### Computed density, elastic constant C44 and bulk modulus for crystals of space group Pm-3m

For 19 crystals of space group Pm-3m, the density, elastic constant C44 and bulk modulus come from calculations with PBEsol in the unnamed plane-wave code. The table collects them.

| crystal | density (g/cm³) | C44 (GPa) | bulk modulus (GPa) |
|---|---|---|---|
| ZrHf3N4 | 12.3 | 123 | 282 |
| MgHf3N4 | 11.5 | 168 | 259 |
| Zr3HfN4 | 9.0 | 122 | 274 |
| HfV3N4 | 8.6 | 137 | 313 |
| La3InN | 7.0 | 41 | 72 |
| NbV3C4 | 6.5 | 190 | 320 |
| Y3InO | 6.3 | 53 | 90 |
| Ca3TaO4 | 6.2 | 72 | 154 |
| Ti3SnC | 6.2 | 44 | 162 |
| VO | 5.7 | 122 | 284 |
| Y3ZnN | 5.5 | 57 | 89 |
| Sc3NbN4 | 5.5 | 170 | 248 |
| Ti4BN3 | 5.3 | 170 | 271 |
| Sc3TiN4 | 4.7 | 180 | 234 |
| Ti3AlGe | 4.1 | 16 | 97 |
| Mg3InC | 3.7 | 43 | 65 |
| Mg3GaN | 3.4 | 65 | 77 |
| Ca3GeAs | 2.8 | 13 | 35 |
| CaB6 | 2.5 | 39 | 153 |

The elastic constant C44 is highest for NbV3C4 (190 GPa) and lowest for Ca3GeAs (13 GPa). In general, a higher bulk modulus goes with a higher elastic constant C44. VO and Sc3TiN4 break the tendency. With 284 GPa, VO has a higher bulk modulus than Sc3TiN4, which has 234 GPa. Yet the elastic constant C44 of VO, 122 GPa, is lower than that of Sc3TiN4, 180 GPa. Likewise, CaB6 and Mg3GaN run against the tendency. For CaB6, the bulk modulus is 153 GPa and the elastic constant C44 is 39 GPa. For Mg3GaN, the values are 77 GPa and 65 GPa. So CaB6 has the higher bulk modulus but the lower elastic constant C44.